The change in volume per atom and gap between filled and empty levels of selenium-doped crystals that contain oxygen

This table collects the change in volume per atom and gap between filled and empty levels of 16 selenium-doped crystals that contain oxygen. Each value was calculated in the unnamed plane-wave code with r2SCAN+D3(BJ).

```
crystal     crystal structure                      defect  change in volume (%)  gap between filled and empty levels (eV)
ZnGa2O4                spinel  Se-doped, cell of 28 atoms                   3.1                                      1.12
LiTaO3                    R3c  Se-doped, cell of 40 atoms                   3.3                                      0.00
LiNbO3                    R3c  Se-doped, cell of 40 atoms                   5.2                                      1.96
GeO2                 P4_2/mnm  Se-doped, cell of 48 atoms                   1.6                                      2.21
SrRu2O6                 P-31m  Se-doped, cell of 27 atoms                   2.8                                      0.00
GaAgO2                 Pna2_1  Se-doped, cell of 32 atoms                   3.6                                      0.23
MgAl2O4                  Cmcm  Se-doped, cell of 70 atoms                   3.3                                      4.29
SrBi2O6                 P-31m  Se-doped, cell of 27 atoms                   4.3                                      0.78
SrSiO3       cubic perovskite  Se-doped, cell of 40 atoms                  10.6                                      2.89
TaBiO4                    P-1  Se-doped, cell of 24 atoms                   5.4                                      2.35
Ba3SrTa2O9             P6_3/m  Se-doped, cell of 30 atoms                   3.2                                      2.62
HfNb3O6                   R-3  Se-doped, cell of 40 atoms                   2.3                                      1.09
Ti4Bi2O11                C2/m  Se-doped, cell of 34 atoms                   6.5                                      2.34
CaSnO3                    R-3  Se-doped, cell of 40 atoms                   3.4                                      2.95
LuYO2F2                   R3m  Se-doped, cell of 24 atoms                  19.3                                      0.00
Al4Bi2O9                 Pbam  Se-doped, cell of 30 atoms                   5.6                                      2.35
```

Here the gap between filled and empty levels varies without clear regard to the change in volume per atom. Of all entries, Se-doped LuYO2F2 shows the largest change in volume per atom and Se-doped GeO2 the smallest, with values of 19.3 % and 1.6 %.